### Table of density of states near the Fermi level and change in volume per atom for point defects in crystals that contain manganese

With PBE in GPAW, the density of states near the Fermi level and change in volume per atom were calculated for 10 point defects in crystals that contain manganese, and the table collects the results.

```
crystal  crystal structure                      defect  DOS within 0.4 eV of the Fermi level (states/eV per atom)  change in volume (%)
MnNi             CsCl type                      25% Pt                                                       0.72                 6.681
MnNiGe            P6_3/mmc                    16.7% Au                                                       0.67                 5.232
MnGaGe              P4/nmm                      25% Ti                                                       0.44                 4.334
MnTe2                 Pa-3                    12.5% Bi                                                       0.67                 2.447
VMn              CsCl type                    6.25% Mo                                                       0.55                 1.435
MnSn2               I4/mcm                    12.5% Mo                                                       0.64                 1.225
Mn2Al5              P4/mbm                    12.5% Zn                                                       0.49                 0.943
MnFeNi                P3m1                      25% Cr                                                       1.39                 0.912
MnZn             CsCl type  Ga-doped, cell of 32 atoms                                                       0.65                 0.273
CaMnSi              P4/nmm                      25% Fe                                                       0.66                -1.657
```

In the table, the highest density of states near the Fermi level belongs to MnFeNi with 25% Cr (1.39 states/eV per atom) and the lowest density of states near the Fermi level to MnGaGe with 25% Ti (0.44 states/eV per atom). The density of states near the Fermi level does not follow the change in volume per atom in any clear way here. For the 3 crystals that contain nickel, the density of states near the Fermi level averages 0.93 states/eV per atom. The remaining crystals average 0.59 states/eV per atom.